We report the minimum direct gap and mean nearest-neighbour distance of 13 films that contain silver, calculated at the PBE level with Quantum ESPRESSO.

```
crystal            crystal structure    film  minimum direct gap (eV)  mean nearest-neighbour distance (Å)
LaAgO2(11-20)                   R-3m   5.8 Å                      2.3                                 2.11
GaAgSbCl(11-20)                  R3m   6.5 Å                      1.2                                 2.52
Li4AgCl5(100)                 I4/mmm   3.7 Å                      3.3                                 2.34
Ag2IBr(100)                   P4/nmm   8.6 Å                      1.5                                 2.70
Cs2CuAgO2(010)                  C2/m  11.8 Å                      1.0                                 2.23
La2AgIrSb2(11-20)                R3m   4.7 Å                      0.6                                 2.77
KIn2AgSe2(11-20)               P-3m1   4.1 Å                      1.0                                 2.76
Ag2O(111)                      Pn-3m   8.3 Å                      0.5                                 2.09
CsAgCl2(001)                    Cmcm   8.7 Å                      2.7                                 2.81
Sr2AgAuBi2(11-20)              P-6m2   4.9 Å                      0.7                                 2.92
KAg3Se2(110)                    C2/m  12.7 Å                      1.6                                 2.66
LiAg3Cl4(100)                   C2/m  19.1 Å                      1.6                                 2.62
Cu3AgO2(0001)                   R-3m  12.5 Å                      0.9                                 1.92
```

With 3.3 eV, the minimum direct gap of Li4AgCl5(100) is the largest in the set. At the other end, Ag2O(111) has 0.5 eV. No clear relation between mean nearest-neighbour distance and minimum direct gap is apparent in this table.